### Computed density of states near the Fermi level and maximum shift of a host atom for boron interstitials

The table lists the density of states near the Fermi level and maximum shift of a host atom of 7 boron interstitials, calculated with PBE in GPAW.

| crystal | crystal structure | defect | DOS within 0.4 eV of the Fermi level (states/eV per atom) | max. shift of a host atom (Å) |
|---|---|---|---|---|
| Ge | Pm-3m | B interstitial, cell of 33 atoms | 0.5 | 0.07 |
| MnB2 | P6/mmm | B interstitial, cell of 25 atoms | 0.4 | 0.41 |
| Ga | Cmce | B interstitial, cell of 33 atoms | 0.3 | 0.95 |
| ZrNb3C4 | R-3m | B interstitial, cell of 33 atoms | 0.3 | 0.46 |
| TiSi | Pnma | B interstitial, cell of 33 atoms | 0.4 | 0.23 |
| TaP2 | I4/mmm | B interstitial, cell of 28 atoms | 0.4 | 0.21 |
| ZnAg | CsCl type | B interstitial, cell of 33 atoms | 0.3 | 0.45 |

The values of maximum shift of a host atom span from 0.95 Å for the B interstitial in Ga down to 0.07 Å for the B interstitial in Ge. In general, the maximum shift of a host atom is smaller where the density of states near the Fermi level is higher.